Debye temperature, estimated Vickers hardness, minimum optical phonon frequency and elastic constant C13 across crystals of space group R3m that contain phosphorus

Here are 14 crystals of space group R3m that contain phosphorus with their Debye temperature, estimated Vickers hardness, minimum optical phonon frequency and elastic constant C13. These values come from MACE-MPA-0 calculations run in MACE.

\begin{tabular}{lrrrr}
\hline
crystal & elastic Debye temperature (K) & estimated Vickers hardness (GPa) & min. optical phonon at Γ (cm⁻¹) & C13 (GPa) \\
\hline
AlInP2 & 373.2 & 5.6 & 88 & 49.4 \\
Ga4InSbP4 & 312.8 & 5.0 & 40 & 42.3 \\
GaBAsP & 419.0 & 7.2 & 97 & 42.7 \\
Al5B2As5P2 & 386.4 & 5.3 & 41 & 52.5 \\
In7Sb3P4 & 208.6 & 2.9 & 21 & 32.9 \\
In5As2P2N & 244.1 & 3.6 & 31 & 42.5 \\
GaIn4As2P3 & 257.6 & 3.9 & 34 & 36.2 \\
Al6InSb5P2 & 269.9 & 3.7 & 25 & 37.6 \\
Ga2AsP & 349.3 & 6.1 & 75 & 41.3 \\
Al4In3As3P4 & 327.6 & 4.8 & 33 & 43.7 \\
Al2AsP & 427.3 & 5.9 & 96 & 55.8 \\
In2AsP & 242.0 & 3.6 & 53 & 37.3 \\
Ga7As3P4 & 351.6 & 6.0 & 38 & 41.8 \\
Al7Sb3P4 & 352.5 & 4.7 & 35 & 47.5 \\
\hline
\end{tabular}

If you sort by elastic constant C13, Al2AsP comes out on top with 55.8 GPa and In7Sb3P4 at the bottom with 32.9 GPa. Looking down the columns, crystals with a higher Debye temperature usually also show a higher elastic constant C13.

For Ga2AsP and In5As2P2N, the Debye temperature is 349.3 K and 244.1 K, and the elastic constant C13 is 41.3 GPa and 42.5 GPa. Here the crystal with the higher Debye temperature has the lower elastic constant C13, against the tendency. We see the same kind of exception with GaBAsP and AlInP2. Although the Debye temperature of GaBAsP is higher (419.0 K against 373.2 K), its elastic constant C13 is lower: 42.7 GPa for GaBAsP versus 49.4 GPa for AlInP2. GaBAsP and Al2AsP have nearly the same Debye temperature (419.0 K and 427.3 K), but their elastic constant C13 differs clearly: 42.7 GPa against 55.8 GPa. Among the 6 crystals that contain aluminium, the mean elastic constant C13 is 47.8 GPa. The remaining crystals give 39.6 GPa.